**Formation energy, volume per atom, maximum atomic spin moment and density of crystals of space group P3m1**

We calculated the formation energy, volume per atom, maximum atomic spin moment and density of 11 crystals of space group P3m1 with PBE+D3(BJ), using GPAW, and collect the values below.

```
crystal     formation energy (eV/atom)  volume per atom (Å³)  max. spin moment of an atom (μB)  density (g/cm³)
VSnTe4                           -0.14                  27.5                              1.58            6.848
HfTaVTe6                         -0.46                  25.7                              1.30            8.444
Hf3V2Se8S2                       -1.08                  21.6                              1.22            6.828
HfVSe3S                          -1.06                  21.1                              1.14            6.551
HfV4Se5S5                        -0.90                  18.6                              0.98            5.590
NbVSe2S2                         -0.92                  18.9                              0.81            5.345
TaVSe2S2                         -0.91                  19.1                              0.80            6.582
VMoTe2Se2                        -0.48                  21.6                              0.78            7.159
VMo3Se4S4                        -0.84                  18.3                              0.75            5.919
V2WMoS8                          -0.99                  16.9                              0.71            5.214
ReMo2SeS5                        -0.75                  17.5                              0.43            6.491
```

At the top of the density range stands HfTaVTe6 with 8.444 g/cm³. At the bottom stands V2WMoS8 with 5.214 g/cm³. In most pairs of crystals, the one with the higher density also has the larger volume per atom. ReMo2SeS5 and NbVSe2S2 go against this tendency. ReMo2SeS5 has the higher density (6.491 g/cm³ against 5.345 g/cm³), yet its volume per atom, 17.5 Å³, is smaller than that of NbVSe2S2, 18.9 Å³. Density equals the mean atomic mass divided by the volume per atom. With mass in u and volume in Å³, multiplying by 1.6605 gives g/cm³.